## Calculated formation energies of crystals of three elements

For 12 crystals of three elements, the formation energies are given in the following table. The values were obtained from calculations with PBEsol in GPAW 26.7.0. No calculation is needed for the mean atomic mass, since it follows from the formula of each crystal.

| crystal | mean atomic mass (u) | formation energy (eV/atom) |
|---|---|---|
| Hg3PbTe4 (Pm-3m) | 164.9 | -0.12 |
| CeCuSb2 (P4/nmm) | 111.8 | -0.67 |
| SrMg2Bi2 (P-3m1) | 110.8 | -0.62 |
| Ni2Pt4Si3 (Amm2) | 109.1 | -0.61 |
| Sn3TeSe2 (I4/mmm) | 106.9 | -0.37 |
| Cd6SbAs3 (R-3m) | 102.1 | 0.13 |
| Cu3Hg3P4 (P-43m) | 91.6 | 0.22 |
| TiTaSi2 (P-6m2) | 71.2 | -0.45 |
| BaAl2Ga2 (I4/mmm) | 66.1 | -0.35 |
| LiGaAs (P6_3/mmc) | 50.5 | -0.33 |
| Al9Ni2Pt (P4/mmm) | 46.3 | -0.29 |
| Ti5VC4 (P-3m1) | 33.8 | -0.68 |

If the formation energy and the mean atomic mass of the crystals are compared, no clear pattern is found. The formation energy ranges from -0.68 eV/atom for Ti5VC4 to 0.22 eV/atom for Cu3Hg3P4.